The values below are calculated, not measured. They give the band gap and effective electron mass of 8 crystals of three elements, from PBE+D3(BJ) runs in VASP 6.6.1. The crystal structures were relaxed beforehand with LDA. Unlike the other columns, the mean atomic mass follows directly from the formula. Expect the PBE+D3(BJ) band gaps to be somewhat smaller than measured values, as is usual.

```
crystal	structure	band gap (eV)	mean atomic mass (u)	electron mass (mₑ)
GaAlAs2	P-4m2	1.170	62	0.152
Ge2N2O	Cmc2_1	2.924	38	0.326
CaZnO2	P-4m2	1.850	34	0.333
Si2N2O	Cmc2_1	5.148	20	0.465
Rb5SeCl3	P-62m	0.735	68	0.480
Zn3SnO4	C2/m	0.738	47	0.506
Cs5SeCl3	P-62m	0.955	94	0.523
Si3GeO8	C2	5.012	24	0.577
```

The effective electron mass is largest for Si3GeO8 (0.577 mₑ) and smallest for GaAlAs2 (0.152 mₑ). We see no clear link between the band gap and the effective electron mass in these data.